Crystals that contain arsenic: calculated mean nearest-neighbour distance and density

The table below lists the mean nearest-neighbour distance and density of 12 crystals that contain arsenic, calculated with LDA in Quantum ESPRESSO. The mean atomic mass in the table is not a calculated result but follows directly from the chemical formula.

\begin{tabular}{lrrr}
\hline
crystal & mean nearest-neighbour distance (Å) & density (g/cm³) & mean atomic mass (u) \\
\hline
Al2BAsN2 (I-4m2) & 1.89 & 4.0 & 27.95 \\
Mg4AsBr5 (P-62m) & 2.58 & 3.5 & 57.17 \\
B2SbAs (P-4m2) & 2.14 & 5.9 & 54.58 \\
LaAs (rock salt) & 3.03 & 6.4 & 106.92 \\
NiAsSe (P2\_13) & 2.38 & 7.5 & 70.86 \\
MoAs (P6\_3/mmc) & 2.52 & 9.1 & 85.44 \\
CdAsP (I2\_12\_12\_1) & 2.40 & 5.4 & 72.77 \\
Cu3AsSe4 (I-42m) & 2.35 & 5.9 & 72.68 \\
Sc2Ru2AsP (P-6) & 2.52 & 7.4 & 66.32 \\
Ga3AsP2 (I-4m2) & 2.35 & 4.7 & 57.67 \\
InAs (rock salt) & 2.80 & 7.2 & 94.87 \\
Al5As3P2 (R3m) & 2.39 & 3.3 & 42.16 \\
\hline
\end{tabular}

The mean nearest-neighbour distance and the mean atomic mass broadly move together: crystals with a larger mean nearest-neighbour distance mostly show a higher mean atomic mass. Mg4AsBr5 and Cu3AsSe4 go against this tendency. Mg4AsBr5 has the larger mean nearest-neighbour distance (2.58 Å against 2.35 Å), yet its mean atomic mass is lower (57.17 u against 72.68 u). The mean nearest-neighbour distance ranges from 1.89 Å for Al2BAsN2 to 3.03 Å for LaAs. Slightly smaller volumes than measured are usual for LDA, and the densities are correspondingly a little too high.